Debye temperature and maximum zone-centre phonon frequency without LO shift across a set of crystals of space group R3m

The table lists Debye temperature and maximum zone-centre phonon frequency without LO shift for 10 crystals of space group R3m, all calculated with SevenNet-0 in SevenNet 0.13.0.

| crystal | elastic Debye temperature (K) | max. phonon at Γ, no LO shift (cm⁻¹) |
|---|---|---|
| HfTa2Nb2C5 | 507.62 | 627.6 |
| ZrVCN | 465.36 | 557.0 |
| Sc4InN5 | 463.24 | 626.3 |
| TiMoCN | 450.40 | 517.7 |
| ZrHfSeC | 366.65 | 430.6 |
| HfTaSiC | 338.04 | 510.4 |
| Nb2MnCoSb2 | 254.67 | 229.2 |
| Si2Sn2Pb | 157.82 | 315.9 |
| ZnCd4Te4Se | 142.63 | 165.2 |
| In7Au4Sb | 92.39 | 106.4 |

The Debye temperature and the maximum zone-centre phonon frequency without LO shift tend to rise together: a crystal whose Debye temperature is higher usually has a higher maximum zone-centre phonon frequency without LO shift. ZrVCN runs against this: its Debye temperature is higher than that of Sc4InN5 (465.36 K against 463.24 K), yet its maximum zone-centre phonon frequency without LO shift, 557.0 cm⁻¹, is lower than the 626.3 cm⁻¹ of Sc4InN5. On average, the maximum zone-centre phonon frequency without LO shift is 528.7 cm⁻¹ for the 5 crystals that contain carbon and 288.6 cm⁻¹ for the others.